Calculated values of change in volume per atom and gap between filled and empty levels are given below for 10 point defects in crystals that contain oxygen. All were obtained with PBE using VASP.

```
crystal    crystal structure                      defect  change in volume (%)  gap between filled and empty levels (eV)
TiO2                   Fd-3m  Ge-doped, cell of 24 atoms                  -1.6                                     3.368
Y3TaO7                  Cmcm                    8.33% Zr                  -1.3                                     0.338
HfO2                  P2_1/c                    12.5% Nb                  -0.4                                     0.202
NaLiNb2O6                 R3  Ta-doped, cell of 40 atoms                  -0.2                                     3.230
Ta3SbO10                  Pm                       10% N                   0.7                                     0.713
Mg5Zn3O8                C2/m  Ga-doped, cell of 32 atoms                   1.6                                     0.000
Ba2ZrSnO6             P4/mmm  Bi-doped, cell of 40 atoms                   2.3                                     0.000
SrHfCO                   R3m   P-doped, cell of 28 atoms                   3.8                                     0.000
InGaZnO4                 R3m  Pb-doped, cell of 28 atoms                   5.0                                     0.000
GeO2                  rutile                      25% Ag                   7.6                                     0.000
```

Crystals with a larger gap between filled and empty levels tend to have a smaller change in volume per atom. An exception is formed by Ta-doped NaLiNb2O6 and Y3TaO7 with 8.33% Zr: the gap between filled and empty levels of Ta-doped NaLiNb2O6 (3.230 eV) is larger than that of Y3TaO7 with 8.33% Zr (0.338 eV), yet its change in volume per atom (-0.2 %) is larger than that of Y3TaO7 with 8.33% Zr (-1.3 %). A further exception is given by Ta3SbO10 with 10% N and HfO2 with 12.5% Nb. The gap between filled and empty levels of Ta3SbO10 with 10% N (0.713 eV) is larger than that of HfO2 with 12.5% Nb (0.202 eV), yet the change in volume per atom of Ta3SbO10 with 10% N (0.7 %) is larger than that of HfO2 with 12.5% Nb (-0.4 %).